# Table of defect formation energy, maximum shift of a host atom and outward shift of the neighbours for point defects in crystals that contain oxygen

The table below lists the defect formation energy, maximum shift of a host atom and outward shift of the neighbours of 6 point defects in crystals that contain oxygen, as calculated with PET-OMat-S in UPET 0.3.1.

| crystal | crystal structure | defect | defect formation energy (eV) | max. shift of a host atom (Å) | mean outward shift of neighbours (Å) |
|---|---|---|---|---|---|
| MgZnO2 | P3m1 | Zn-on-Mg antisite, −1.5% biaxial strain in the (0001) plane, cell of 36 atoms | 2.36 | 0.025 | 0.020 |
| TiO | P-62m | Ti vacancy (3-fold site), cell of 35 atoms | 2.21 | 0.087 | 0.036 |
| ScGaO3 | R32 | Ga-on-Sc antisite, cell of 40 atoms | 4.20 | 0.107 | -0.067 |
| ScIn3O6 | R3 | In vacancy (site 1 of 3), cell of 29 atoms | 8.08 | 0.318 | 0.247 |
| SiO2 | Ima2 | O vacancy (site 2 of 3), cell of 35 atoms | 1.20 | 0.375 | -0.301 |
| La2O3 | Ia-3 | La vacancy (site 2 of 2), cell of 39 atoms | 12.49 | 0.424 | 0.414 |

Of the crystals listed, the La vacancy in La2O3 has the highest defect formation energy, 12.49 eV, and the O vacancy in SiO2 the lowest, 1.20 eV. In general, a larger outward shift of the neighbours goes together with a higher defect formation energy. Compare the Ti vacancy in TiO with the Ga-on-Sc antisite in ScGaO3. The outward shift of the neighbours is larger for the Ti vacancy in TiO (0.036 Å, against -0.067 Å), while the defect formation energy of the Ti vacancy in TiO is lower (2.21 eV, against 4.20 eV). All defects considered are neutral. Their energies are given for atoms exchanged with the pure elements.